# Table: outward shift of the neighbours and maximum shift of a host atom for point defects in crystals that contain carbon

For this entry we calculated the outward shift of the neighbours and maximum shift of a host atom of 12 point defects in crystals that contain carbon, using PBE as implemented in VASP 6.6.1.

```
crystal,crystal structure,defect,mean outward shift of neighbours (Å),max. shift of a host atom (Å)
HfTi2Si3C6,P31m,"Si vacancy, cell of 35 atoms",0.31,0.45
SiC,zinc blende,"Si vacancy, cell of 53 atoms",0.19,0.19
TaSi3C4,P3m1,"Ta-on-Si antisite (site 1 of 3), cell of 32 atoms",0.12,0.12
LiBC,P6_3/mmc,"B-on-C antisite, cell of 54 atoms",0.07,0.07
TaNb2WC2,P3m1,"Ta vacancy, cell of 23 atoms",0.05,0.09
BC2N,Pmm2,"C vacancy (next to 2 B and 2 C), cell of 31 atoms",0.03,0.12
TaWC,P3m1,"C vacancy, cell of 26 atoms",0.02,0.04
TaWCN,Pmm2,"N vacancy, cell of 31 atoms",0.01,0.03
TaC,I4/mmm,"Ta vacancy, −1.6% biaxial strain in the (001) plane, cell of 31 atoms",0.01,0.07
Hf4C3N,Pm-3m,"C-on-N antisite, cell of 32 atoms",-0.01,0.01
Si2GeC,P-4m2,"C vacancy, cell of 31 atoms",-0.16,0.31
Si7SnC8,Pm,"C-on-Si antisite (site 5 of 7), cell of 32 atoms",-0.18,0.21
```

Of all the entries, the Si vacancy in HfTi2Si3C6 has the largest maximum shift of a host atom, at 0.45 Å, and the C-on-N antisite in Hf4C3N has the smallest, at 0.01 Å. As far as this table goes, the outward shift of the neighbours and the maximum shift of a host atom are not related in any obvious way. The mean maximum shift of a host atom is 0.26 Å among the 5 crystals that contain silicon and 0.06 Å among the rest.